We calculated the density of states near the Fermi level, band gap, lattice parameter a and minimum optical phonon frequency of 9 crystals of space group R-3m that contain oxygen with HSE06 in the unnamed code and list the results below.

| crystal | DOS within 0.2 eV of the Fermi level (states/eV per atom) | band gap (eV) | a (Å) | min. optical phonon at Γ (cm⁻¹) |
|---|---|---|---|---|
| PdIrO2 | 0.112 | 0.0 | 3.13 | 143 |
| NiAuO2 | 0.359 | 0.0 | 2.99 | -620 |
| NiAgO2 | 0.276 | 0.0 | 2.96 | -1290 |
| NiCuO2 | 0.305 | 0.0 | 2.95 | -771 |
| PdRuO2 | 0.421 | 0.0 | 2.86 | 139 |
| NiPdO2 | 0.451 | 0.0 | 2.86 | -296 |
| CoPdO2 | 0.077 | 0.0 | 2.83 | 172 |
| CoPtO2 | 0.063 | 0.0 | 2.82 | 170 |
| CoNiO2 | 0.084 | 0.0 | 2.80 | 203 |

- The lowest minimum optical phonon frequency, -1290 cm⁻¹, belongs to NiAgO2, and the highest, 203 cm⁻¹, to CoNiO2.
- Crystals with a higher minimum optical phonon frequency tend to have a smaller lattice parameter a.
- PdIrO2 is an exception: its minimum optical phonon frequency is higher than that of NiCuO2 (143 cm⁻¹ against -771 cm⁻¹), yet its lattice parameter a is larger (3.13 Å against 2.95 Å).
- A mean minimum optical phonon frequency of -555 cm⁻¹ is found for the 5 crystals that contain nickel, compared with 156 cm⁻¹ for all others.
- Moving down the group gives no uniform change in minimum optical phonon frequency: NiCuO2 -771 cm⁻¹, NiAgO2 -1290 cm⁻¹, NiAuO2 -620 cm⁻¹.

Imaginary phonon frequencies are given in the table as negative values. Each one indicates an instability of the structure in its present form.